Below we give the mean nearest-neighbour distance and density for 17 crystals that contain tungsten, as calculated with rev-vdW-DF2 in VASP. We derive the mean atomic mass from each formula, independently of the calculations.

```
crystal	structure	mean atomic mass (u)	mean nearest-neighbour distance (Å)	density (g/cm³)
TaW	CsCl type	182	2.7909	18.1
WGe2	I4/mmm	110	2.6903	11.9
Ta3WTe7Se	Pm	142	2.7665	9.2
TaWTe2Se2	P-6m2	130	2.6731	9.1
NbReW2Te8	Pmm2	139	2.7314	9.0
NbW3Te8	Pm	139	2.7656	9.0
WMoO4	P-3m1	57	2.0436	8.3
WMo3Te4Se3S	Pm	104	2.5708	7.5
TiWO4	I-4m2	49	1.9616	7.4
TiWSe4	P-6m2	91	2.5552	7.2
ZrWMo2Se8	Pmm2	92	2.5669	7.1
WSn2Se6	C2/m	99	2.6173	6.7
WMoO6	Amm2	47	1.8119	6.1
TiWS4	R3m	60	2.4209	5.5
WMo3O12	Amm2	41	1.8065	5.4
Nb2WMoS8	Pmm2	60	2.4280	5.4
Ti2WS6	P-6m2	52	2.4247	4.6
```

The density and the mean atomic mass follow a common trend: where the density is higher, the mean atomic mass is usually higher too. Compared with WSn2Se6, WMoO4 has a higher density (8.3 g/cm³ against 6.7 g/cm³), yet a lower mean atomic mass (57 u against 99 u), contrary to the trend.

Density is the mean atomic mass divided by the volume per atom. In WSn2Se6 each atom occupies 24.65 Å³, against 11.53 Å³ in WMoO4, and this more than compensates for the heavier atoms, so WSn2Se6 is the less dense crystal. The table spans density values between 4.6 g/cm³, for Ti2WS6, and 18.1 g/cm³, for TaW. The 3 crystals that contain tantalum have a mean density of 12.1 g/cm³, and the remaining ones a mean density of 7.2 g/cm³.